# Worked example: elastic constant C12, Young's modulus and elastic constant C13 of crystals of space group P3m1 that contain phosphorus

For this exercise we take 11 crystals of space group P3m1 that contain phosphorus and tabulate their elastic constant C12, Young's modulus and elastic constant C13, values that were calculated with PET-OMAD-S using UPET 0.3.1.

```
crystal,C12 (GPa),Young's modulus (GPa),C13 (GPa)
LuAlP2,49.37,43.25,52
In8Sb4AsP3,38.59,55.70,27
Mg2ZnAsP,51.53,81.03,35
AlGaIn2P4,52.64,89.44,39
AlGa5In2P8,53.10,98.51,37
Ga3AsP2,45.96,106.51,36
In6PN5,91.44,109.04,75
AlGaBP3,56.40,136.89,54
GaB2SbP2,61.23,164.90,53
Ga6PN5,111.02,202.62,82
Al6PN5,100.79,218.87,100
```

The Young's modulus is highest for Al6PN5, at 218.87 GPa, and lowest for LuAlP2, at 43.25 GPa. As a rule, though not without exceptions, a higher elastic constant C12 goes together with a higher Young's modulus in this table.

One exception is Mg2ZnAsP compared with Ga3AsP2. Its elastic constant C12 of 51.53 GPa exceeds the 45.96 GPa of Ga3AsP2, while its Young's modulus of 81.03 GPa is lower than the 106.51 GPa of Ga3AsP2. For the 3 crystals that contain nitrogen, the Young's modulus averages 176.84 GPa, whereas the remaining crystals have a mean of 97.03 GPa. The series Al6PN5 218.87 GPa, Ga6PN5 202.62 GPa, In6PN5 109.04 GPa replaces a single element by the next one down its group, and each step lowers the Young's modulus. These results say nothing about whether each crystal can be made in practice, and a few of them exist so far only on paper.